Point defects in crystals that contain magnesium: distance to the site's neighbours and density of states near the Fermi level

Calculated values of distance to the site's neighbours and density of states near the Fermi level are given below for 16 point defects in crystals that contain magnesium. All were obtained with r2SCAN using VASP.

```
crystal   crystal structure                      defect  mean distance to neighbours (Å)  DOS within 0.4 eV of the Fermi level (states/eV per atom)
Sr5Mg                   R32  Zr-doped, cell of 24 atoms                           3.7950                                                        1.3
Mg2Sc              P6_3/mmc  Ag-doped, cell of 24 atoms                           3.1695                                                        1.0
LaMgNi4               F-43m  Li-doped, cell of 24 atoms                           2.9627                                                        0.8
LaMg2Ni                Cmcm                      25% Pd                           2.8943                                                        0.6
BaMg14Ga               Amm2                    7.14% Sn                           3.2393                                                        0.4
BaMg2Tl             Heusler  Hg-doped, cell of 32 atoms                           3.2290                                                        0.4
Mg                      hcp  Ag-doped, cell of 36 atoms                           3.0949                                                        0.3
MgPd3                I4/mmm                    16.7% Cd                           2.8380                                                        0.3
Mg6CuSb                Amm2                    16.7% Cd                           3.0940                                                        0.3
MgZn2              P6_3/mmc                      25% Li                           3.0215                                                        0.3
Mg3InAg4               R-3m  Au-doped, cell of 32 atoms                           3.0511                                                        0.3
Mg2VO4               spinel  Sc-doped, cell of 28 atoms                           1.9894                                                        0.2
MgSnSb2                 R3m                    14.3% Cu                           2.5300                                                        0.2
MgCu4Sn               F-43m  Pb-doped, cell of 24 atoms                           2.9634                                                        0.2
Mg2Pb          antifluorite                    12.5% Al                           2.8457                                                        0.1
LiMgSb         half-Heusler  Te-doped, cell of 24 atoms                           2.7413                                                        0.1
```

Crystals with a larger distance to the site's neighbours tend to have a higher density of states near the Fermi level as well. Against this trend, the density of states near the Fermi level of Ag-doped Mg (0.3 states/eV per atom) is lower than that of Li-doped LaMgNi4 (0.8 states/eV per atom), even though the distance to the site's neighbours of Ag-doped Mg (3.0949 Å) is larger than that of Li-doped LaMgNi4 (2.9627 Å). Among the crystals listed, Zr-doped Sr5Mg has the largest distance to the site's neighbours, at 3.7950 Å, and Sc-doped Mg2VO4 the smallest, at 1.9894 Å.